# Table of density of states near the Fermi level and formation energy for crystals that contain tantalum

The table below lists the density of states near the Fermi level and formation energy of 12 crystals that contain tantalum. All values were calculated with rMS-RPBEl in VASP.

| crystal | structure | DOS within 0.2 eV of the Fermi level (states/eV per atom) | formation energy (eV/atom) |
|---|---|---|---|
| TaFePb2O6 | P4/mmm | 0.13 | −1.574 |
| TaAu | P4/mmm | 0.65 | −0.120 |
| Ta3Mo2 | R-3m | 0.73 | −0.164 |
| SrTaO3 | cubic perovskite | 0.23 | −2.666 |
| Ta2N | P-31m | 0.33 | −0.799 |
| TaMo2 | P4/mmm | 0.46 | −0.155 |
| Ta2Co | I4/mcm | 0.85 | −0.243 |
| Ba2HfTaO6 | Fm-3m | 0.20 | −2.955 |
| Ba2ZrTaO6 | Fm-3m | 0.20 | −2.941 |
| TaRh | P4/mmm | 0.74 | −0.508 |
| TaIr | P4/mmm | 0.71 | −0.608 |
| Ba2TiTaO6 | Fm-3m | 0.23 | −2.890 |

Crystals with a higher formation energy mostly have a higher density of states near the Fermi level as well, though this is a tendency and not a strict rule. The trend does not hold for TaAu and Ta2Co. The formation energy is −0.120 eV/atom for TaAu and −0.243 eV/atom for Ta2Co, while the density of states near the Fermi level is 0.65 states/eV per atom and 0.85 states/eV per atom respectively, so the density of states near the Fermi level of TaAu is lower. The same kind of deviation appears when TaMo2 is compared with TaRh. The formation energy is higher for TaMo2 than for TaRh, at −0.155 eV/atom and −0.508 eV/atom respectively, whereas the density of states near the Fermi level is lower for TaMo2 than for TaRh, at 0.46 states/eV per atom against 0.74 states/eV per atom. Ta2Co has the highest density of states near the Fermi level in the table (0.85 states/eV per atom), and TaFePb2O6 the lowest (0.13 states/eV per atom). The 5 crystals that contain oxygen have a mean density of states near the Fermi level of 0.20 states/eV per atom, compared with 0.64 states/eV per atom for the others.